Volume per atom, density and formation energy for a set of crystals that contain aluminium

Listed below are 13 crystals that contain aluminium together with their volume per atom, density and formation energy, as calculated in SevenNet at the SevenNet-l3i5 level. The mean atomic mass is simply read off from the formula of each crystal, not obtained from the calculations.

| crystal | volume per atom (Å³) | density (g/cm³) | formation energy (eV/atom) | mean atomic mass (u) |
|---|---|---|---|---|
| Al2GaInSb2As2 (C2) | 28.2 | 4.65 | −0.25 | 78.98 |
| AlGaIn4N6 (Cm) | 14.3 | 6.19 | −0.25 | 53.34 |
| Al4CuPt (I422) | 15.5 | 6.54 | −0.50 | 61.09 |
| AlFe2B2 (Cmmm) | 9.2 | 5.76 | −0.44 | 32.06 |
| Al3Pd2 (P-3m1) | 16.3 | 6.00 | −0.78 | 58.76 |
| Al3As2PO12 (C2) | 14.3 | 2.93 | −2.20 | 25.21 |
| AlIn3Cu4O8 (C2/m) | 13.2 | 5.93 | −1.34 | 47.10 |
| LiAlO2 (Pna2_1) | 10.5 | 2.62 | −2.75 | 16.48 |
| ScAlInN3 (Imm2) | 11.1 | 5.71 | −0.84 | 38.13 |
| Al4Ni2W3 (C222) | 14.4 | 9.96 | −0.01 | 86.31 |
| AlIn3As2P2 (Fmm2) | 26.5 | 4.57 | −0.33 | 72.90 |
| AlNi (R-3m) | 12.5 | 5.68 | −0.44 | 42.84 |
| Lu2YAl3O9 (Cmmm) | 10.1 | 7.31 | −3.16 | 44.25 |

The formation energy ranges from −3.16 eV/atom for Lu2YAl3O9 up to −0.01 eV/atom for Al4Ni2W3. The formation energy and the mean atomic mass tend to rise together: a higher formation energy mostly goes with a higher mean atomic mass. Compare AlFe2B2 with AlIn3Cu4O8. The formation energy is −0.44 eV/atom for AlFe2B2 and −1.34 eV/atom for AlIn3Cu4O8, so AlFe2B2 has the higher formation energy, but its mean atomic mass is lower: 32.06 u against 47.10 u. Averaged over the 4 crystals that contain oxygen, the formation energy is −2.36 eV/atom. For the remaining crystals it is −0.43 eV/atom.